**Density and mean nearest-neighbour distance of crystals of space group P1**

I ran 15 crystals of space group P1 through SevenNet at the SevenNet-l3i5 level. The table gives their density and mean nearest-neighbour distance. The mean atomic mass only depends on the formula. It isn't one of the calculated values.

| crystal | density (g/cm³) | mean atomic mass (u) | mean nearest-neighbour distance (Å) |
|---|---|---|---|
| Si6Ge5C | 3.578 | 45.3 | 2.20 |
| Si3GeN4O2 | 3.226 | 24.5 | 1.69 |
| Al3Ga3AsP5 | 3.389 | 43.3 | 2.38 |
| Ga4Sb2AsP | 5.086 | 78.5 | 2.48 |
| Al2GaInSbP3 | 3.858 | 56.6 | 2.44 |
| YAl6InO12 | 4.164 | 27.9 | 1.84 |
| Al2GaInSbN3 | 5.117 | 50.3 | 2.00 |
| Al2Ga4PN5 | 4.785 | 36.2 | 1.96 |
| Ge2BiSbTe5 | 6.180 | 123.8 | 2.85 |
| Rb | 1.487 | 85.5 | 4.99 |
| Y2Sc6AlGaN10 | 4.793 | 34.2 | 2.17 |
| La2YScBe4O10 | 5.073 | 33.8 | 1.77 |
| Li4AlGa3O8 | 3.686 | 24.5 | 1.87 |
| Al5GaWO12 | 5.317 | 30.6 | 1.90 |
| Al2GaInSbAs3 | 4.520 | 73.1 | 2.54 |

Sorting by density doesn't put the mean atomic masses in any clear order. The highest density in the table belongs to Ge2BiSbTe5 (6.180 g/cm³). The lowest belongs to Rb (1.487 g/cm³). For La2YScBe4O10 the density is 5.073 g/cm³, for Ga4Sb2AsP it is 5.086 g/cm³, so nearly the same. The mean atomic mass is 33.8 u for La2YScBe4O10 but 78.5 u for Ga4Sb2AsP.